# Surface energy and mean nearest-neighbour distance for a set of films with (001) faces

Listed below are the surface energy and mean nearest-neighbour distance of 8 films with (001) faces. None of the values is taken from experiment: each was calculated with PET-OMAD-S, with UPET used for the runs.

```
crystal       crystal structure    film  surface energy (J/m²)  mean nearest-neighbour distance (Å)
Cd(001)                  I4/mmm   4.3 Å                   0.78                                2.970
CuP2(001)                P2_1/c   3.4 Å                   1.01                                2.208
MgGeO3(001)                C2/m   5.7 Å                   1.10                                1.788
PtSi(001)                  Pnma   5.9 Å                   1.62                                2.409
Cu(001)                     fcc   7.1 Å                   1.87                                2.488
NbPdSi(001)                Pnma  15.0 Å                   2.34                                2.493
TiSi(001)                  Pnma   7.4 Å                   2.49                                2.448
Ti4NbN5(001)               Immm  22.6 Å                   2.89                                2.070
```

The surface energy ranges from 0.78 J/m² for Cd(001) to 2.89 J/m² for Ti4NbN5(001). If the crystals are sorted by surface energy, the values of mean nearest-neighbour distance show no recognisable trend.